# Values of minimum direct gap and effective hole mass for crystals that contain oxygen

The table lists the minimum direct gap and effective hole mass of 8 crystals that contain oxygen, calculated with r2SCAN in VASP 6.6.1.

\begin{tabular}{lrrr}
\hline
crystal & structure & minimum direct gap (eV) & hole mass (mₑ) \\
\hline
YNbO4 & P2\_1/c & 2.58 & 3.65 \\
Nb2VSbO10 & Pm & 1.44 & 2.18 \\
TaInO4 & Cmmm & 2.99 & 1.91 \\
MgTiO3 & Cm & 3.05 & 1.65 \\
TiSi2GeO8 & Immm & 2.14 & 1.47 \\
AlFe2BiO6 & R3 & 1.39 & 1.38 \\
In2O3 & Fdd2 & 1.18 & 1.15 \\
Ba3In2S3O3 & Imm2 & 1.36 & 1.09 \\
\hline
\end{tabular}

A larger effective hole mass mostly goes with a larger minimum direct gap. A counterexample is YNbO4, whose effective hole mass of 3.65 mₑ is larger than the 1.65 mₑ of MgTiO3, while its minimum direct gap, 2.58 eV, is smaller than the 3.05 eV found for MgTiO3. In the table, the largest minimum direct gap belongs to MgTiO3 (3.05 eV) and the smallest minimum direct gap to In2O3 (1.18 eV).